## Values of outward shift of the neighbours and maximum shift of a host atom for a set of tin vacancies in crystals that contain carbon

Each row of the table is one of 6 tin vacancies in crystals that contain carbon. The outward shift of the neighbours and maximum shift of a host atom are given for each. The calculations used PBE and were run in the unnamed code.

| crystal | crystal structure | defect | mean outward shift of neighbours (Å) | max. shift of a host atom (Å) |
|---|---|---|---|---|
| GeSn2C | R3m | Sn vacancy (3-fold site), cell of 27 atoms | 0.464 | 0.571 |
| Si2SnC | R3m | Sn vacancy, cell of 27 atoms | 0.386 | 0.388 |
| SnGeSiC | R3m | Sn vacancy, cell of 27 atoms | 0.423 | 0.425 |
| ZrSnC2 | P3m1 | Sn vacancy (site 3 of 4), cell of 47 atoms | 1.531 | 2.007 |
| Si2GeSnC2 | P3m1 | Sn vacancy, cell of 23 atoms | 0.045 | 0.506 |
| SnC | P6_3mc | Sn vacancy (site 1 of 3), cell of 35 atoms | 0.270 | 0.276 |

Now compare maximum shift of a host atom and outward shift of the neighbours. Crystals with a larger maximum shift of a host atom mostly have a larger outward shift of the neighbours as well. This is a tendency, not a strict rule. Here is a case that breaks the rule. The Sn vacancy in Si2GeSnC2 has a maximum shift of a host atom of 0.506 Å, the Sn vacancy in Si2SnC one of 0.388 Å. So the maximum shift of a host atom is larger for the Sn vacancy in Si2GeSnC2. Its outward shift of the neighbours is 0.045 Å, though, and that is smaller than 0.386 Å for the Sn vacancy in Si2SnC.